## Electron affinity, surface energy, ionisation energy and band gap of selected films that contain potassium

The table lists the electron affinity, surface energy, ionisation energy and band gap of 19 films that contain potassium, calculated with r2SCAN in the unnamed code.

```json
[
  {"crystal": "KLaTi2O6(100)", "crystal structure": "I-42m", "film": "8.2 Å", "electron affinity (eV)": 3.7, "surface energy (J/m²)": 1.1, "ionisation energy (eV)": 6.4, "band gap (eV)": 2.70},
  {"crystal": "KSrCO3F(11-20)", "crystal structure": "P-6m2", "film": "13.1 Å", "electron affinity (eV)": 1.5, "surface energy (J/m²)": 0.5, "ionisation energy (eV)": 5.7, "band gap (eV)": 4.27},
  {"crystal": "KCaCO3F(11-20)", "crystal structure": "P-6m2", "film": "12.9 Å", "electron affinity (eV)": 1.3, "surface energy (J/m²)": 0.5, "ionisation energy (eV)": 6.0, "band gap (eV)": 4.68},
  {"crystal": "K2TiF6(10-10)", "crystal structure": "P-3m1", "film": "9.9 Å", "electron affinity (eV)": 2.4, "surface energy (J/m²)": 0.2, "ionisation energy (eV)": 7.8, "band gap (eV)": 5.45},
  {"crystal": "KSbO3(10-11)", "crystal structure": "R-3", "film": "4.5 Å", "electron affinity (eV)": 2.7, "surface energy (J/m²)": 0.6, "ionisation energy (eV)": 5.9, "band gap (eV)": 3.18},
  {"crystal": "K2PtC2(11-20)", "crystal structure": "P-3m1", "film": "5.2 Å", "electron affinity (eV)": 0.4, "surface energy (J/m²)": 0.3, "ionisation energy (eV)": 1.2, "band gap (eV)": 0.87},
  {"crystal": "KHgAs(11-20)", "crystal structure": "P6_3/mmc", "film": "9.0 Å", "electron affinity (eV)": 2.9, "surface energy (J/m²)": 0.4, "ionisation energy (eV)": 4.0, "band gap (eV)": 1.05},
  {"crystal": "KBrO3(11-20)", "crystal structure": "R3m", "film": "14.8 Å", "electron affinity (eV)": 2.2, "surface energy (J/m²)": 0.2, "ionisation energy (eV)": 6.7, "band gap (eV)": 4.45},
  {"crystal": "KAg2AsO4(100)", "crystal structure": "I-42m", "film": "5.9 Å", "electron affinity (eV)": 4.2, "surface energy (J/m²)": 0.4, "ionisation energy (eV)": 5.5, "band gap (eV)": 1.33},
  {"crystal": "K4HfCS6(010)", "crystal structure": "Imm2", "film": "17.0 Å", "electron affinity (eV)": 2.8, "surface energy (J/m²)": 0.3, "ionisation energy (eV)": 4.8, "band gap (eV)": 1.94},
  {"crystal": "KAgSb2S4(100)", "crystal structure": "C2", "film": "10.2 Å", "electron affinity (eV)": 3.5, "surface energy (J/m²)": 0.2, "ionisation energy (eV)": 5.1, "band gap (eV)": 1.69},
  {"crystal": "KNa2SbS4(001)", "crystal structure": "I-42m", "film": "7.8 Å", "electron affinity (eV)": 3.6, "surface energy (J/m²)": 0.2, "ionisation energy (eV)": 6.5, "band gap (eV)": 2.88},
  {"crystal": "K2Na3Cl5(100)", "crystal structure": "I4/mmm", "film": "6.3 Å", "electron affinity (eV)": 1.3, "surface energy (J/m²)": 0.3, "ionisation energy (eV)": 6.1, "band gap (eV)": 4.82},
  {"crystal": "KLaHf2O6(100)", "crystal structure": "I-42m", "film": "11.4 Å", "electron affinity (eV)": 1.9, "surface energy (J/m²)": 1.3, "ionisation energy (eV)": 6.1, "band gap (eV)": 4.28},
  {"crystal": "KAuS(100)", "crystal structure": "Cmcm", "film": "12.5 Å", "electron affinity (eV)": 2.2, "surface energy (J/m²)": 0.2, "ionisation energy (eV)": 4.6, "band gap (eV)": 2.41},
  {"crystal": "KLaTiO4(100)", "crystal structure": "P4/nmm", "film": "9.5 Å", "electron affinity (eV)": 1.7, "surface energy (J/m²)": 0.9, "ionisation energy (eV)": 4.6, "band gap (eV)": 2.96},
  {"crystal": "KCl(110)", "crystal structure": "rock salt", "film": "15.8 Å", "electron affinity (eV)": 0.9, "surface energy (J/m²)": 0.3, "ionisation energy (eV)": 6.1, "band gap (eV)": 5.16},
  {"crystal": "KYS2(11-20)", "crystal structure": "R-3m", "film": "8.1 Å", "electron affinity (eV)": 2.0, "surface energy (J/m²)": 0.7, "ionisation energy (eV)": 4.9, "band gap (eV)": 2.90},
  {"crystal": "K2Ge2Pb2O7(10-10)", "crystal structure": "P-3", "film": "10.0 Å", "electron affinity (eV)": 2.1, "surface energy (J/m²)": 0.7, "ionisation energy (eV)": 4.9, "band gap (eV)": 2.81}
]
```

There is a general tendency for the ionisation energy to increase with the band gap. The tendency does not hold for KSrCO3F(11-20) and KLaTi2O6(100). Although KSrCO3F(11-20) has the larger band gap of the two (4.27 eV, 2.70 eV), its ionisation energy of 5.7 eV is lower than the 6.4 eV of KLaTi2O6(100). The largest band gap belongs to K2TiF6(10-10) (5.45 eV) and the smallest to K2PtC2(11-20) (0.87 eV).